The following table holds the density, volume per atom and formation energy of 13 crystals that contain silver. The values come from calculations in SIESTA with PBEsol. The mean atomic mass requires no calculation. It is fixed by the formula.

```
crystal            density (g/cm³)  mean atomic mass (u)  volume per atom (Å³)  formation energy (eV/atom)
CaAg2SiO4 (I-42m)             5.45                 43.49                 13.25                       -1.85
Al3Cu3Ag2 (C2/m)              7.15                 60.92                 14.15                       -0.07
Al5AgWMo (P4/mmm)             7.11                 65.32                 15.25                       -0.08
Na2AgF4 (Cmmm)                3.55                 32.83                 15.36                       -2.05
Ag6SiSb (Pmm2)                9.49                 99.63                 17.43                        0.08
InAg5 (R32)                  10.34                109.03                 17.51                       -0.05
CuAg11Sn4 (Amm2)              9.92                107.81                 18.05                       -0.03
AgAu2Sn (Pmm2)               14.04                155.13                 18.34                       -0.08
BeGaAgS3 (P-1)                4.02                 47.13                 19.47                       -0.59
AgAu3Sn4 (R3)                11.43                146.70                 21.31                       -0.07
CuAg5Sn6 (P-3m1)              8.20                109.60                 22.19                        0.04
Ag3AuSn4 (C2/m)               9.05                124.43                 22.84                       -0.01
AgTe2Se (I4/mmm)              7.20                110.51                 25.50                       -0.02
```

The volume per atom ranges from 13.25 Å³ for CaAg2SiO4 to 25.50 Å³ for AgTe2Se. Ordering the crystals by volume per atom shows that the mean atomic mass is generally higher where the volume per atom is larger.

The tendency does not hold for BeGaAgS3 compared with Ag6SiSb. Although the volume per atom of BeGaAgS3 is larger, at 19.47 Å³ against 17.43 Å³, its mean atomic mass of 47.13 u is lower than the 99.63 u of Ag6SiSb. A further exception concerns CuAg5Sn6 and AgAu2Sn: CuAg5Sn6 has the larger volume per atom (22.19 Å³ against 18.34 Å³), yet its mean atomic mass is lower (109.60 u against 155.13 u). The 5 crystals that contain tin have a mean volume per atom of 20.55 Å³, the others a mean of 17.24 Å³.